The table holds calculated maximum atomic spin moment and maximum gap near the Fermi level of 14 point defects in crystals that contain oxygen. Method: PBEsol. Program: Quantum ESPRESSO 7.5.

```
crystal   crystal structure                                      defect  max. spin moment of an atom (μB)  max. gap near the Fermi level (eV)
YPO4               I4_1/amd                 P vacancy, cell of 35 atoms                              1.20                                 3.3
Li4GeO4                Cmcm                  Sb-doped, cell of 36 atoms                              0.20                                 2.2
BaO2                 I4/mmm            H interstitial, cell of 25 atoms                              0.06                                 2.0
ZrMnO3                  R-3           Mn interstitial, cell of 41 atoms                              3.91                                 1.0
SiGeO4                 Pnc2                Si vacancy, cell of 23 atoms                              0.42                                 3.1
SiO2                   C2/c                                     12.5% N                              0.50                                 4.1
Ga2O3                  C2/m  Ga vacancy (4-fold site), cell of 29 atoms                              0.60                                 2.1
LaNbO4                 C2/c           Nb interstitial, cell of 25 atoms                              0.22                                 2.4
ScAsO4             I4_1/amd                                      25% Si                              0.16                                 3.5
MgScGaO4                R3m                Sc vacancy, cell of 27 atoms                              0.54                                 2.7
Al3NO3                 R-3m            N interstitial, cell of 29 atoms                              0.31                                 0.9
LaScO3                 Pnma                Sc vacancy, cell of 39 atoms                              0.27                                 3.9
GeO2               P4_12_12                                      25% Ga                              0.19                                 3.3
LaYAl2O6                R32                  Hg-doped, cell of 40 atoms                              0.21                                 3.7
```

Here the maximum atomic spin moment says little about the maximum gap near the Fermi level. No clear trend is seen. SiO2 with 12.5% N has the largest maximum gap near the Fermi level in the table, 4.1 eV. The smallest maximum gap near the Fermi level belongs to the N interstitial in Al3NO3, with 0.9 eV.